## Crystals of space group P-6m2 and their densities of states near the Fermi level

For 8 crystals of space group P-6m2, the densities of states near the Fermi level were obtained from PBE calculations carried out with CP2K, and the results are collected in the following table. The atomic positions and cell shapes had been optimized beforehand with PBEsol. Unlike the other columns, the mean atomic mass is determined by the formula alone and was not calculated. Whether each of these crystals can actually be made is not settled by such calculations, and some are known only on paper.

```
crystal    mean atomic mass (u)  DOS within 0.2 eV of the Fermi level (states/eV per atom)
Mn3Pt2Mo3                105.35                                                       0.96
NiRu5                     94.01                                                       0.95
TaW4C5                    97.64                                                       0.26
Al2CuAg                   56.34                                                       0.25
Zr2Hf2CN3                 74.18                                                       0.25
Ga2CuSnN4                 47.22                                                       0.20
Ga2CuSiN4                 35.89                                                       0.17
Ga2CuGeN4                 41.46                                                       0.14
```

A higher density of states near the Fermi level is usually accompanied by a higher mean atomic mass in this table. Not every pair follows the trend. NiRu5, whose density of states near the Fermi level is higher than that of TaW4C5 (0.95 states/eV per atom versus 0.26 states/eV per atom), has a mean atomic mass of 94.01 u, which is lower than the 97.64 u found for TaW4C5. Among the crystals in the table, Mn3Pt2Mo3 has the highest density of states near the Fermi level, at 0.96 states/eV per atom, while Ga2CuGeN4 has the lowest, at 0.14 states/eV per atom. Along the series Ga2CuSiN4 0.17 states/eV per atom, Ga2CuGeN4 0.14 states/eV per atom, Ga2CuSnN4 0.20 states/eV per atom, which differ only in one element from the same group, the density of states near the Fermi level rises at some steps and falls at others. A mean density of states near the Fermi level of 0.19 states/eV per atom is found for the 4 entries that contain copper, against 0.60 states/eV per atom for the rest of the table.